Crystals of space group I4/mmm compared by density of states near the Fermi level and volume per atom

The table below lists the density of states near the Fermi level and volume per atom of 9 crystals of space group I4/mmm, calculated with r2SCAN in VASP. Keep in mind that the mean atomic mass comes straight from the formula, not from the calculations.

```
crystal,DOS within 0.2 eV of the Fermi level (states/eV per atom),mean atomic mass (u),volume per atom (Å³)
Ta3Nb2,1.342,146,18.0
TiH2,0.317,17,7.1
CaFe2P2,0.360,43,14.4
Ti3Nb2N5,0.438,40,10.1
Cd,0.299,112,22.3
Hf2MoSi6,0.310,69,15.0
ScAl2GaAs4,0.331,59,19.2
Zr2TaN3,0.351,68,11.6
NbW4,0.317,166,16.3
```

In general, where the mean atomic mass is higher, the volume per atom is larger too, with some exceptions. Hf2MoSi6 and ScAl2GaAs4 go against this: Hf2MoSi6 has a mean atomic mass of 69 u and ScAl2GaAs4 one of 59 u, but the volume per atom is 15.0 Å³ for Hf2MoSi6 and 19.2 Å³ for ScAl2GaAs4, so that of Hf2MoSi6 is smaller. Looking at the volume per atom, TiH2 is at the low end of the table with 7.1 Å³ and Cd at the high end with 22.3 Å³.